### Crystals that contain tantalum and their formation energy and mean nearest-neighbour distance

Here are 12 crystals that contain tantalum, and for each one we've got the formation energy and mean nearest-neighbour distance, computed with PBEsol using Quantum ESPRESSO.

| crystal | structure | formation energy (eV/atom) | mean nearest-neighbour distance (Å) |
|---|---|---|---|
| Ca2ScTaO6 | Fm-3m | -3.171 | 2.14 |
| TaNbO5 | P2_1/m | -2.805 | 1.89 |
| Li2TaNbO6 | Amm2 | -2.548 | 1.90 |
| Ta6CN5 | P2/m | -1.028 | 2.17 |
| TaCoRhRu | Pmmm | -0.331 | 2.65 |
| TaAlAgIr | F-43m | -0.271 | 2.73 |
| Ta7Co6 | R-3m | -0.267 | 2.52 |
| TaNbGe2 | Pmm2 | -0.265 | 2.71 |
| Ti2TaSi3C6 | P3m1 | -0.114 | 1.95 |
| TaNbRu3W | P4mm | -0.091 | 2.68 |
| Ta2V | I4/mmm | 0.028 | 2.71 |
| Ta3Cd2 | P4/mbm | 0.664 | 2.72 |

Roughly speaking, crystals with a higher formation energy tend to have a larger mean nearest-neighbour distance too. It doesn't hold for Ti2TaSi3C6 compared with TaCoRhRu. Its formation energy is higher (-0.114 eV/atom against -0.331 eV/atom), yet its mean nearest-neighbour distance, at 1.95 Å, is smaller than that of TaCoRhRu, at 2.65 Å.